The table lists 16 crystals that contain tin with their maximum zone-centre phonon frequency without LO shift, shear modulus and Debye temperature, calculated with rigid-ion Morse in LAMMPS 22 Jul 2025.

| crystal | max. phonon at Γ, no LO shift (cm⁻¹) | shear modulus (GPa) | elastic Debye temperature (K) |
|---|---|---|---|
| Sr6SnO8 (Fm-3m) | 613.62 | 41.50 | 371.5 |
| Ba4TiSnO8 (C2/m) | 700.07 | 46.92 | 360.7 |
| SnO2 (I4_1/amd) | 772.51 | 67.05 | 459.9 |
| SnO2 (Pa-3) | 773.85 | 129.17 | 615.4 |
| Ba2CaSn3O9 (Cmmm) | 786.21 | 89.85 | 510.5 |
| SrZnSn2O6 (P4/mmm) | 791.50 | 86.66 | 526.8 |
| SnO2 (Pbcn) | 823.86 | 110.46 | 575.9 |
| Ba2ZrSnO6 (P4/mmm) | 838.96 | 97.80 | 519.6 |
| SnO2 (rutile) | 857.21 | 116.68 | 592.5 |
| Ba3ZrSn2O9 (P4/mmm) | 863.41 | 97.13 | 512.9 |
| TiSiSn2O8 (P-1) | 906.74 | 124.06 | 700.6 |
| Sr2ZrSnO6 (Amm2) | 917.68 | 97.37 | 566.7 |
| Ca2TiSnO6 (Fm-3m) | 946.02 | 95.76 | 650.8 |
| SnSiO4 (Fmmm) | 1006.28 | 15.93 | 298.3 |
| Si2SnO6 (C2) | 1009.09 | 14.34 | 274.5 |
| Si3SnO8 (Pmmm) | 1011.69 | 128.50 | 807.0 |

Of all entries, SnO2 (Pa-3) has the highest shear modulus (129.17 GPa) and Si2SnO6 has the lowest (14.34 GPa). Comparing any two crystals, the one with the higher shear modulus usually has the higher Debye temperature too. For SnO2 (Pbcn) and Ca2TiSnO6, the shear modulus is 110.46 GPa and 95.76 GPa, and the Debye temperature is 575.9 K and 650.8 K. Here the crystal with the higher shear modulus has the lower Debye temperature, against the tendency. Another exception is SnO2 (Pa-3) compared with TiSiSn2O8. Although SnO2 (Pa-3) has the higher shear modulus, 129.17 GPa against 124.06 GPa for TiSiSn2O8, it has a lower Debye temperature: 615.4 K against 700.6 K.